Calculations with PBE in VASP were performed for 9 selenium-doped crystals that contain tellurium, and the resulting change in volume per atom, distance to the site's neighbours and gap between filled and empty levels are collected in the table below.

```
crystal     crystal structure                                                                defect  change in volume (%)  mean distance to neighbours (Å)  gap between filled and empty levels (eV)
La2Sb2TeS              P4/nmm                                            Se-doped, cell of 24 atoms                  0.72                            3.071                                     0.035
Cu3TeS3Cl                 R3m  Se-doped, +0.8% biaxial strain in the (0001) plane, cell of 32 atoms                 -0.22                            2.386                                     0.000
Mg2Cd3Te5                 R3m                                            Se-doped, cell of 30 atoms                 -1.29                            2.716                                     0.969
ZnTe              zinc blende                                            Se-doped, cell of 32 atoms                 -1.33                            2.531                                     1.034
Cd3HgTe4                  R3m                                            Se-doped, cell of 32 atoms                 -1.15                            2.737                                     0.026
Li2MoSiTe6                 Cm                                            Se-doped, cell of 30 atoms                 -1.01                            2.548                                     0.238
MgCdTe2                 P-4m2                                            Se-doped, cell of 32 atoms                 -1.37                            2.678                                     1.337
Pb2TeS                   R-3m  Se-doped, −1.5% biaxial strain in the (0001) plane, cell of 28 atoms                  0.50                            3.092                                     0.363
MgTe              zinc blende                                            Se-doped, cell of 32 atoms                 -1.53                            2.636                                     2.261
```

The change in volume per atom ranges from -1.53 % for Se-doped MgTe to 0.72 % for Se-doped La2Sb2TeS. As a rule, the crystals with the larger gap between filled and empty levels are those with the smaller change in volume per atom. Se-doped Pb2TeS and Se-doped Cd3HgTe4 run against this tendency. Although Se-doped Pb2TeS has the larger gap between filled and empty levels (0.363 eV, compared with 0.026 eV for Se-doped Cd3HgTe4), its change in volume per atom of 0.50 % is larger than the -1.15 % of Se-doped Cd3HgTe4. A mean change in volume per atom of 0.33 % is found for the 3 crystals that contain sulfur, compared with -1.28 % for the rest.